# Calculated minimum direct gap and volume per atom of crystals that contain scandium

For 10 crystals that contain scandium, the minimum direct gap and volume per atom were calculated in VASP 6.6.1 at the TM level and are listed in the table.

| crystal | structure | minimum direct gap (eV) | volume per atom (Å³) |
|---|---|---|---|
| Ba2ScTaO6 | Fm-3m | 3.2 | 14.0 |
| YSc2InN4 | Cmmm | 0.8 | 12.6 |
| CuScO2 | P6_3/mmc | 2.3 | 12.8 |
| ScIn2N3 | Immm | 1.3 | 12.3 |
| ScAl2N3 | Immm | 2.3 | 9.4 |
| ScGa2N3 | Immm | 1.7 | 10.2 |
| ScSiO | R-3m | 0.9 | 14.6 |
| Sc2AlInN4 | Cmmm | 1.0 | 11.0 |
| SrSc2ZrO6 | P4/mmm | 1.4 | 12.7 |
| ScVO4 | Cmcm | 3.1 | 13.0 |

- The minimum direct gap varies without a clear pattern when the crystals are ordered by volume per atom.
- Down the group, the volume per atom grows steadily (ScAl2N3 9.4 Å³, ScGa2N3 10.2 Å³, ScIn2N3 12.3 Å³).
- Among the 5 crystals that contain oxygen, the volume per atom averages 13.4 Å³. The other crystals average 11.1 Å³.